The longitudinal speed of sound and elastic constant C44 of crystals of three elements as calculated

Listed here are the longitudinal speed of sound and elastic constant C44 of 14 crystals of three elements, each value calculated with PBE in CP2K.

| crystal | structure | longitudinal speed of sound (km/s) | C44 (GPa) |
|---|---|---|---|
| KYS2 | R-3m | 5.2 | 25.8 |
| ZrHfC2 | P4/mmm | 7.0 | 169.6 |
| CsCuCl3 | cubic perovskite | 3.9 | 23.7 |
| Nb3V3As2 | R32 | 6.2 | 98.5 |
| Sc3AlSi | Pm-3m | 6.7 | 24.0 |
| CsSrF3 | cubic perovskite | 4.0 | 14.5 |
| SiSn2Pb | R3m | 3.3 | 19.5 |
| NbRuMo2 | Heusler | 6.0 | 90.6 |
| Hg2SeS | P3m1 | 3.0 | 11.9 |
| Al2AsP | P-4m2 | 6.7 | 56.9 |
| HfSiO4 | I4_1/amd | 7.3 | 112.3 |
| Sn2TeSe | R-3m | 3.7 | 43.2 |
| LiAlAg2 | Heusler | 4.3 | 55.7 |
| Sc3AlGe | Pm-3m | 5.9 | 20.9 |

The longitudinal speed of sound ranges from 3.0 km/s for Hg2SeS to 7.3 km/s for HfSiO4. The longitudinal speed of sound tends to grow with the elastic constant C44, with some exceptions. One deviation concerns Sn2TeSe and Sc3AlGe: with 43.2 GPa against 20.9 GPa, Sn2TeSe has the higher elastic constant C44, yet its longitudinal speed of sound, 3.7 km/s, is lower than the 5.9 km/s of Sc3AlGe. I would point to CsCuCl3 and Sc3AlSi, whose elastic constant C44 is 23.7 GPa and 24.0 GPa, nearly the same, while the longitudinal speed of sound is 3.9 km/s for CsCuCl3 and 6.7 km/s for Sc3AlSi.